We ran PBEsol calculations in GPAW 26.7.0 for 12 point defects in crystals that contain silicon, and the table gives their maximum shift of a host atom, defect formation energy and gap between filled and empty levels.

| crystal | crystal structure | defect | max. shift of a host atom (Å) | defect formation energy (eV) | gap between filled and empty levels (eV) |
|---|---|---|---|---|---|
| ZrSiTe | P4/nmm | Si-on-Te antisite, cell of 24 atoms | 0.08 | 1.302 | 0.0 |
| Si3Ge | R3 | Ge vacancy (site 2 of 3), cell of 23 atoms | 0.48 | 3.370 | 0.0 |
| Si7Sn | Pm | Si-on-Sn antisite, −1% biaxial strain in the (001) plane, cell of 32 atoms | 0.18 | −0.697 | 0.0 |
| Co4Si3Ge | R3 | Co vacancy (next to 6 Co, 1 Ge and 6 Si), cell of 31 atoms | 0.11 | 1.525 | 0.0 |
| Ge2SiN4 | Cc | H interstitial, cell of 29 atoms | 0.12 | 1.886 | 0.0 |
| SiGe5 | Imm2 | Ge vacancy (next to 4 Ge), cell of 29 atoms | 0.47 | 2.616 | 0.0 |
| GeSiC2 | P3m1 | Ge-on-C antisite (next to 4 Si), cell of 32 atoms | 0.31 | 4.359 | 0.1 |
| Si4SnC5 | P3m1 | Si-on-C antisite (site 2 of 5), cell of 40 atoms | 0.29 | 3.429 | 0.2 |
| SiGe | P3m1 | Ge-on-Si antisite (site 1 of 4), cell of 32 atoms | 0.04 | 0.069 | 0.3 |
| Si15Ge | Amm2 | He interstitial, cell of 33 atoms | 0.04 | 0.986 | 0.5 |
| SiGeSn2C4 | P-4m2 | Sn-on-Si antisite, cell of 32 atoms | 0.20 | 1.831 | 1.3 |
| SiC | P6_3mc | C-on-Si antisite (site 1 of 3), cell of 48 atoms | 0.23 | 3.259 | 1.4 |

There is a tendency for the maximum shift of a host atom to be larger in crystals whose defect formation energy is higher. An exception appears with the Si-on-Te antisite in ZrSiTe (defect formation energy 1.302 eV, maximum shift of a host atom 0.08 Å) and the Si-on-Sn antisite in Si7Sn (defect formation energy −0.697 eV, maximum shift of a host atom 0.18 Å): the crystal with the higher defect formation energy, the Si-on-Te antisite in ZrSiTe, has the smaller maximum shift of a host atom. Here the defects carry no charge, and their energies refer to exchange of atoms with the pure elements.